Results for crystals that contain strontium: formation energy and elastic constant C12

The table lists the formation energy and elastic constant C12 of 9 crystals that contain strontium, calculated with PET-MAD-S 1.6 in UPET.

```
crystal    structure  formation energy (eV/atom)  C12 (GPa)
SrHfS3          P3m1                       -1.84      85.25
SrHgTe2         R-3m                       -0.95      51.90
BaSr3F8        Pm-3m                       -4.25      45.03
SrMgCl4         R-3m                       -2.33      43.63
SrHfBr2        P-3m1                       -0.81      32.29
Sr6SiSN2      P4/mmm                       -0.95      30.48
SrHgBr3          R3c                       -1.58      21.80
Sr2HfSe4      I4/mmm                       -1.88      20.51
Na2SrPbS4      I-42m                       -1.21      11.13
```

Of the crystals listed, SrHfBr2 has the highest formation energy, at -0.81 eV/atom, and BaSr3F8 the lowest, at -4.25 eV/atom. No consistent tendency linking the elastic constant C12 to the formation energy is observed in the table.